**Table of Fermi velocity and density of states near the Fermi level for crystals that contain antimony**

Here we list Fermi velocity and density of states near the Fermi level for 16 crystals that contain antimony. The calculations used PBEsol and were run in GPAW 26.7.0. The crystal structures were relaxed with PBE before these calculations. The column for mean atomic mass is taken from the formula. No calculation was needed for it.

| crystal | structure | mean Fermi velocity (×10⁵ m/s) | DOS within 0.2 eV of the Fermi level (states/eV per atom) | mean atomic mass (u) |
|---|---|---|---|---|
| CuSbSe2 | P3m1 | 4.14 | 0.408 | 85.8 |
| ZnGeSbP | Pmm2 | 3.58 | 0.177 | 72.7 |
| CrSb | NiAs type | 4.59 | 0.570 | 86.9 |
| CrWSb2 | P-6m2 | 2.81 | 0.671 | 119.8 |
| MnPdSb | half-Heusler | 7.42 | 0.308 | 94.4 |
| Ga2SbAs | P-4m2 | 10.37 | 0.396 | 84.0 |
| PdPtSbAs | P3m1 | 6.09 | 0.556 | 124.5 |
| PdPtBiSb | P3m1 | 7.02 | 0.553 | 158.1 |
| TaCdSb2 | P3m1 | 1.67 | 0.882 | 134.2 |
| MnNiSb | half-Heusler | 7.87 | 0.253 | 78.5 |
| MnCoSb | half-Heusler | 3.29 | 0.582 | 78.5 |
| MnPtSb | half-Heusler | 6.96 | 0.308 | 123.9 |
| HgSbSe2 | R-3m | 6.71 | 0.514 | 120.1 |
| TaWSb2 | P-6m2 | 3.51 | 0.692 | 152.1 |
| NbCdSb2 | P3m1 | 2.42 | 0.933 | 112.2 |
| CdPdPtSb | P3m1 | 7.96 | 0.455 | 133.9 |

The table shows a trend. Where the Fermi velocity is higher, the density of states near the Fermi level is mostly lower. One exception is PdPtBiSb. It has a higher Fermi velocity than ZnGeSbP (7.02 ×10⁵ m/s against 3.58 ×10⁵ m/s), but its density of states near the Fermi level is higher (0.553 states/eV per atom against 0.177 states/eV per atom). Series with one element going down a group: MnNiSb 7.87 ×10⁵ m/s, MnPdSb 7.42 ×10⁵ m/s, MnPtSb 6.96 ×10⁵ m/s. Each step gives a lower value of Fermi velocity.